The maximum shift of a host atom and defect formation energy given here for 9 point defects in crystals that contain selenium are computed values. They come from PET-OMAD-S+D3(BJ) calculations carried out with UPET.

| crystal | crystal structure | defect | max. shift of a host atom (Å) | defect formation energy (eV) |
|---|---|---|---|---|
| CdSe | zinc blende | Se vacancy, cell of 31 atoms | 0.5 | 2.7 |
| Sb2As2Te3Se3 | R3m | Sb vacancy (site 1 of 2), cell of 29 atoms | 0.3 | 1.5 |
| ZrSe2 | Pca2_1 | Se vacancy (3-fold site), cell of 23 atoms | 0.4 | 3.0 |
| Bi3Te2Se | P3m1 | Se-on-Te antisite (site 4 of 4), cell of 36 atoms | 0.1 | -0.3 |
| BiSb3Te5Se | Cm | Te interstitial, cell of 31 atoms | 2.5 | 2.1 |
| Sb2Se3 | R-3m | Cu interstitial, cell of 36 atoms | 0.2 | 0.8 |
| Al2GaInSe6 | R3 | Li interstitial, cell of 31 atoms | 0.3 | -1.7 |
| WMoSeS3 | P3m1 | Se vacancy, cell of 23 atoms | 0.0 | 2.9 |
| WMoSe4 | P-3m1 | Se-on-Mo antisite, cell of 36 atoms | 0.2 | 4.6 |

No clear trend links the defect formation energy to the maximum shift of a host atom here. Defect energies are given for neutral defects. The reference for exchanged atoms is the pure elements.